### Calculated surface energy and mean nearest-neighbour distance of films that contain silicon

For 18 films that contain silicon, the table gives the surface energy and mean nearest-neighbour distance. These are calculated values, obtained with MACE-MPA-0 in MACE.

```
crystal          crystal structure    film  surface energy (J/m²)  mean nearest-neighbour distance (Å)
HfSiTe(100)                 P4/nmm   3.7 Å                  1.099                                2.740
Mg2Si(111)            antifluorite  18.3 Å                  0.654                                2.721
MoSiSn(0001)                P3_212   9.3 Å                  0.822                                2.622
TiWSi2Ge2(100)                  C2   6.2 Å                  1.521                                2.560
HfTiSiGe(010)               P2_1/m   7.4 Å                  1.681                                2.536
TiNbSi4(010)                  Amm2   5.3 Å                  2.066                                2.494
LaRhSi(001)                  P2_13   6.3 Å                  1.164                                2.492
Ti2NiPtSi2(010)             P2_1/m   5.6 Å                  2.258                                2.405
NiPdSiGe(110)                 Pmm2   7.1 Å                  0.647                                2.397
Ni2SiGe(110)                  Pmm2   4.6 Å                  0.817                                2.361
TiNiSi4(11-20)                R-3m   3.6 Å                  1.438                                2.320
CoPtSi2(100)                Pmn2_1  10.3 Å                  1.881                                2.304
Co2NiSi6(100)                 Immm   7.6 Å                  1.479                                2.304
Si6GeC(010)                     Cm   3.7 Å                  0.888                                2.060
Si2GeC(11-20)                  R3m  10.0 Å                  0.620                                2.016
WSiC2(11-20)                P6_3mc   4.7 Å                  2.138                                1.884
SnSiO4(100)                     C2   5.0 Å                  1.115                                1.755
Si2GeN4(010)                P2_1/m   5.9 Å                  2.201                                1.692
```

Knowing the mean nearest-neighbour distance of a crystal here tells you little about its surface energy, because the two do not track each other in any clear way. TiNbSi4(010) and LaRhSi(001) are almost equal in mean nearest-neighbour distance, at 2.494 Å and 2.492 Å. In surface energy they are clearly apart, at 2.066 J/m² and 1.164 J/m². The highest surface energy in the table belongs to Ti2NiPtSi2(010), at 2.258 J/m². At the other end, Si2GeC(11-20) has the lowest surface energy, at 0.620 J/m².